The table below covers 10 crystals of two elements. The mean nearest-neighbour distance and formation energy in it were calculated with vdW-DF-cx, using SIESTA 5.4.2. Keep in mind that the mean atomic mass comes from the formula, not from the calculations.

| crystal | mean nearest-neighbour distance (Å) | formation energy (eV/atom) | mean atomic mass (u) |
|---|---|---|---|
| NbIr (P4/mmm) | 2.789 | -0.56 | 142.6 |
| CaIr2 (cubic Laves) | 2.809 | -0.41 | 141.5 |
| CdSb (Pbca) | 2.818 | 0.03 | 117.1 |
| Cu2Pt (P-3m1) | 2.553 | -0.09 | 107.4 |
| NbBr4 (C2/m) | 2.529 | -1.47 | 82.5 |
| TiBr4 (P2/c) | 2.420 | -1.61 | 73.5 |
| HfO2 (rutile) | 2.083 | -3.71 | 70.2 |
| SnCl2 (fluorite) | 2.966 | -1.38 | 63.2 |
| ZrSi (P6_3/mmc) | 2.641 | -0.23 | 59.7 |
| NaSi (CsCl type) | 2.991 | 0.41 | 25.5 |

For formation energy, the two ends are NaSi at 0.41 eV/atom and HfO2 at -3.71 eV/atom. Now compare mean nearest-neighbour distance with formation energy: crystals with a larger mean nearest-neighbour distance mostly have a higher formation energy too. Against the trend, SnCl2 has a larger mean nearest-neighbour distance than Cu2Pt, 2.966 Å against 2.553 Å, and a formation energy that is lower, -1.38 eV/atom against -0.09 eV/atom. If you look at SnCl2 and NaSi, the mean nearest-neighbour distance is close, 2.966 Å versus 2.991 Å, but the formation energy is -1.38 eV/atom versus 0.41 eV/atom, which is a clear difference.